The table lists the shear modulus, bulk modulus and density of 14 crystals of three elements. I calculated all values with PET-OMat-S+D3(BJ) in UPET 0.3.1.

```
crystal   structure  shear modulus (GPa)  bulk modulus (GPa)  density (g/cm³)
MgZnCl4        P2/m                13.88                  26             2.96
HfSnCl8          P2                 6.09                  11             3.50
Mg3ZnO4        R-3m               103.36                 167             4.42
RbKSe3           Cm                 9.78                  18             3.84
ScIn2N3      Cmc2_1                47.99                 130             5.75
Zn2PBr         P3m1                12.04                  34             4.28
GaAlSb2         R3m                29.25                  50             4.87
Si3Ge3N8        P-6                95.29                 202             4.31
Ga2InN3        P3m1                83.30                 152             6.36
Na2PdC2       P-3m1                20.93                  48             3.34
GaInS2       P6_3mc                16.31                  32             4.33
Zr2SeS3        P3m1                27.38                  40             4.40
Na2MgSe2       Ibam                10.88                  28             3.11
ZrHf2S6        C2/m                28.67                  42             5.47
```

At the top of the density range is Ga2InN3 with 6.36 g/cm³, and at the bottom is MgZnCl4 with 2.96 g/cm³. Crystals with a higher density mostly have a higher shear modulus as well. ZrHf2S6 does not follow this: its density is higher than that of Si3Ge3N8 (5.47 g/cm³ against 4.31 g/cm³), yet its shear modulus is lower (28.67 GPa against 95.29 GPa). For Mg3ZnO4 the shear modulus is 103.36 GPa and for Zr2SeS3 it is 27.38 GPa, a clear difference, even though their density values, 4.42 g/cm³ and 4.40 g/cm³, are nearly the same. Averaged over the 3 crystals that contain indium, the density is 5.48 g/cm³. For the rest it is 4.05 g/cm³.